Density of states near the Fermi level and mean nearest-neighbour distance calculated for films with (11-20) faces

The table below lists the density of states near the Fermi level and mean nearest-neighbour distance of 13 films with (11-20) faces. All values were calculated with LDA in VASP.

| crystal | crystal structure | film | DOS within 0.2 eV of the Fermi level (states/eV per atom) | mean nearest-neighbour distance (Å) |
|---|---|---|---|---|
| Li3Y2(11-20) | – | 8 Å, Y at the surface | 1.5 | 3.0144 |
| SbAs(11-20) | R3m | 4.0 Å | 0.3 | 2.6786 |
| IrMo(11-20) | WC type | 4.1 Å | 1.3 | 2.5520 |
| ZnPd(11-20) | R-3m | 8.5 Å | 0.4 | 2.5283 |
| NiPt(11-20) | R-3m | 9.3 Å | 1.7 | 2.5059 |
| Al6NiRu(11-20) | P-6m2 | 6.3 Å | 0.3 | 2.4285 |
| CoAg(11-20) | WC type | 5.3 Å | 1.1 | 2.3692 |
| Co2NiSi6(11-20) | P-3m1 | 7.5 Å | 0.5 | 2.2737 |
| CoNiSi4(11-20) | R-3m | 3.7 Å | 0.5 | 2.2635 |
| TaMoC2(11-20) | P-6m2 | 8.8 Å | 0.6 | 2.1016 |
| HfNbN2(11-20) | P-3m1 | 6.0 Å | 0.6 | 2.0803 |
| TaWN2(11-20) | P3m1 | 6.0 Å | 0.4 | 1.9584 |
| RuWN2(11-20) | P3m1 | 5.6 Å | 0.7 | 1.9540 |

The mean nearest-neighbour distance and the density of states near the Fermi level did not appear to be related in any clear way.